Crystals of space group P3m1: maximum zone-centre phonon frequency without LO shift and lattice parameter a

For this part of the report we calculated the maximum zone-centre phonon frequency without LO shift and lattice parameter a of 10 crystals of space group P3m1 using PBE+D3(BJ) in GPAW, and the results are collected in the table. Keep in mind that these calculations cannot show whether every one of these crystals can be made. Some are only known on paper.

| crystal | max. phonon at Γ, no LO shift (cm⁻¹) | a (Å) |
|---|---|---|
| Ga4Te3Se | 291.4 | 4.0066 |
| GaIn3Te2Se2 | 247.3 | 4.1102 |
| HfSnSe3S | 319.6 | 3.7349 |
| Ga3InTe4 | 281.8 | 4.1335 |
| ZrAsBr | 260.6 | 3.7633 |
| Hf2Se3S | 303.4 | 3.6897 |
| TiAsCl | 320.1 | 3.4569 |
| Ga7InTe3Se5 | 297.7 | 3.9241 |
| Ga2SbAs | 254.8 | 4.1711 |
| Ga4TeSeS2 | 327.9 | 3.7767 |

Ga2SbAs comes out with the largest lattice parameter a in the table, 4.1711 Å, while TiAsCl has the smallest, 3.4569 Å. When we compare the maximum zone-centre phonon frequency without LO shift with the lattice parameter a, we see that a higher maximum zone-centre phonon frequency without LO shift usually comes with a smaller lattice parameter a. Ga4TeSeS2 and Hf2Se3S depart from this pattern. The maximum zone-centre phonon frequency without LO shift is higher for Ga4TeSeS2 (327.9 cm⁻¹) than for Hf2Se3S (303.4 cm⁻¹), yet the lattice parameter a of Ga4TeSeS2, at 3.7767 Å, is larger than the 3.6897 Å found for Hf2Se3S.